For 14 point defects in crystals that contain indium, maximum gap near the Fermi level and maximum atomic spin moment were computed at the HSEsol level using the unnamed plane-wave code and are summarized in the table. Crystal structures were relaxed beforehand with PBE.

| crystal | crystal structure | defect | max. gap near the Fermi level (eV) | max. spin moment of an atom (μB) |
|---|---|---|---|---|
| YInN2 | Imm2 | Cd-doped, cell of 32 atoms | 0.481 | 0.15 |
| GaInN2 | R3m | In vacancy, cell of 27 atoms | 0.867 | 0.66 |
| Al3Ga2InN6 | P1 | Ga vacancy (site 2 of 2), cell of 35 atoms | 1.355 | 0.52 |
| ScIn2N3 | Cmc2_1 | Sc vacancy, cell of 23 atoms | 0.687 | 0.65 |
| Y2Sc3InN6 | Pm | N vacancy (site 6 of 6), cell of 35 atoms | 1.142 | 0.07 |
| AlGa4InN6 | Cm | C-doped, cell of 36 atoms | 1.603 | 0.31 |
| In2O3 | Pbca | Zn-doped, cell of 40 atoms | 1.406 | 0.25 |
| Al2GaInO6 | Cm | 25% Cd | 3.307 | 0.25 |
| ScInO3 | R32 | Sc vacancy, cell of 39 atoms | 2.703 | 0.65 |
| ScAl2InO6 | R3 | Al vacancy (site 2 of 2), cell of 39 atoms | 3.614 | 0.55 |
| GaIn3N4 | P-43m | Ga vacancy, cell of 31 atoms | 0.364 | 0.57 |
| Sc2GaInO6 | Cm | F-doped, cell of 30 atoms | 3.040 | 0.18 |
| Al3InO6 | R3 | In vacancy, cell of 39 atoms | 3.542 | 0.63 |
| In4AsPO10 | P1 | In vacancy (site 4 of 4), cell of 31 atoms | 0.753 | 0.09 |

- Within this table, maximum gap near the Fermi level does not follow maximum atomic spin moment in any evident way.
- Mean maximum gap near the Fermi level: 2.624 eV for the 7 crystals that contain oxygen, 0.928 eV for the rest.
- The maximum gap near the Fermi level of the Al vacancy in ScAl2InO6, 3.614 eV, is the maximum of the set. The minimum, 0.364 eV, belongs to the Ga vacancy in GaIn3N4.